### Crystals of three elements: density, mean nearest-neighbour distance and density of states near the Fermi level

I ran LDA calculations in GPAW on 12 crystals of three elements to get their density, mean nearest-neighbour distance and density of states near the Fermi level. The table gives the results.

| crystal | structure | density (g/cm³) | mean nearest-neighbour distance (Å) | DOS within 0.2 eV of the Fermi level (states/eV per atom) |
|---|---|---|---|---|
| Tl4Bi3Sb | I4/mmm | 11.423 | 3.30 | 0.469 |
| TiCu2Pt | Heusler | 11.916 | 2.56 | 1.107 |
| LiNi2Sn | Heusler | 8.086 | 2.53 | 0.565 |
| SrRh2P2 | I4/mmm | 6.737 | 2.50 | 0.573 |
| CoBiS3 | P4mm | 6.413 | 2.29 | 0.769 |
| Co2NiSi2 | P3m1 | 6.837 | 2.25 | 0.727 |
| TaNb2C3 | P-6m2 | 10.062 | 2.24 | 0.785 |
| GeSn4C3 | P3m1 | 6.746 | 2.22 | 0.230 |
| Ta3WN4 | P-3m1 | 15.912 | 2.18 | 0.237 |
| TaMo2N3 | P-6m2 | 11.562 | 2.16 | 0.451 |
| CuHgO2 | P3m1 | 9.331 | 1.97 | 0.753 |
| TaPC2 | P6_3mc | 8.638 | 1.85 | 0.701 |

Knowing the density of states near the Fermi level of a crystal in this table tells me little about its mean nearest-neighbour distance. The density of states near the Fermi level ranges from 0.230 states/eV per atom for GeSn4C3 to 1.107 states/eV per atom for TiCu2Pt.